For 17 crystals of four elements, the formation energy and maximum atomic spin moment were calculated at the PBE+U level in VASP. The results are tabulated below.

```
crystal             formation energy (eV/atom)  max. spin moment of an atom (μB)
Ca2NiO3F (P4/nmm)                        −2.63                               1.3
LiGa3Ni2O8 (Cm)                          −1.79                               1.8
Cs2Ni2As2O7 (Imm2)                       −1.47                               2.0
VInAg2F7 (Imma)                          −2.31                               2.6
SrCo4BiO7 (Cmc2_1)                       −1.63                               2.6
Tl2CoSiO4 (Pc)                           −1.90                               2.7
NaCaCo2F7 (Imma)                         −3.00                               2.8
CrCuC2O6 (R-3)                           −1.71                               3.1
Cr5Ag2Ge4O14 (P1)                        −1.83                               3.7
CrGaFeO4 (Imma)                          −2.12                               3.7
Tl2Fe2Ge2O7 (Ama2)                       −1.67                               3.7
BaMn2B2O7 (P1)                           −2.52                               4.0
LiFeNiF6 (P321)                          −2.68                               4.4
Sr3MnOs2O9 (Cmcm)                        −2.33                               4.5
LiScMn2O4 (P4/nmm)                       −2.31                               4.5
NaLaMn2F8 (I422)                         −3.45                               4.7
Ba4EuTi2N6 (P-1)                         −1.23                               6.7
```

The formation energy ranged from −3.45 eV/atom for NaLaMn2F8 to −1.23 eV/atom for Ba4EuTi2N6. The data showed no consistent trend between the formation energy and the maximum atomic spin moment.

Averaged over the 5 crystals that contain fluorine, the formation energy was −2.81 eV/atom. For the rest it was −1.88 eV/atom. A pair with almost equal formation energy but distinct maximum atomic spin moment was Ca2NiO3F and LiFeNiF6: −2.63 eV/atom and −2.68 eV/atom, against 1.3 μB and 4.4 μB.